Data set of crystals that contain boron with minimum direct gap, extinction coefficient at 193 nm and onset of strong absorption

The data set covers 6 crystals that contain boron. For each of them it gives the minimum direct gap, extinction coefficient at 193 nm and onset of strong absorption, calculated with HSE06 using VASP.

```
crystal        structure  minimum direct gap (eV)  extinction coefficient at 193 nm  onset of absorption above 10 per μm (eV)
Mg3BN3            P4/mmm                      1.6                               0.5                                       4.6
ScB3N4             P-43m                      4.8                               0.6                                       4.9
BP           zinc blende                      4.4                               1.3                                       4.4
Al3B3SbP2N3         P31m                      1.3                               1.6                                       3.3
CuBSe2             I-42d                      2.4                               1.8                                       3.7
BAs          zinc blende                      4.1                               2.4                                       4.2
```

As a tendency, onset of strong absorption drops as extinction coefficient at 193 nm grows. Entries with a higher extinction coefficient at 193 nm generally show a lower onset of strong absorption. Against this tendency, BAs has a higher extinction coefficient at 193 nm than Al3B3SbP2N3 (2.4 against 1.6) but a higher onset of strong absorption (4.2 eV against 3.3 eV). Of all entries, ScB3N4 has the highest onset of strong absorption (4.9 eV) and Al3B3SbP2N3 the lowest (3.3 eV).